# Crystals that contain gallium: formation energy and Poisson's ratio

For 6 crystals that contain gallium the formation energy and Poisson's ratio were computed with PW91, using GPAW, and the results are listed below.

| crystal | structure | formation energy (eV/atom) | Poisson's ratio |
|---|---|---|---|
| GaN | NiAs type | 0.12 | 0.3631 |
| GaAl3As4 | P-43m | -0.48 | 0.2499 |
| GaAlAs2 | P-4m2 | -0.44 | 0.2462 |
| Ga3AlAs4 | P-43m | -0.39 | 0.2423 |
| GaP | zinc blende | -0.42 | 0.2419 |
| GaSb | zinc blende | -0.18 | 0.2396 |

I could not see any consistent connection between the formation energies and the Poisson's ratios in this set. The Poisson's ratio is highest for GaN, with 0.3631, and lowest for GaSb, with 0.2396.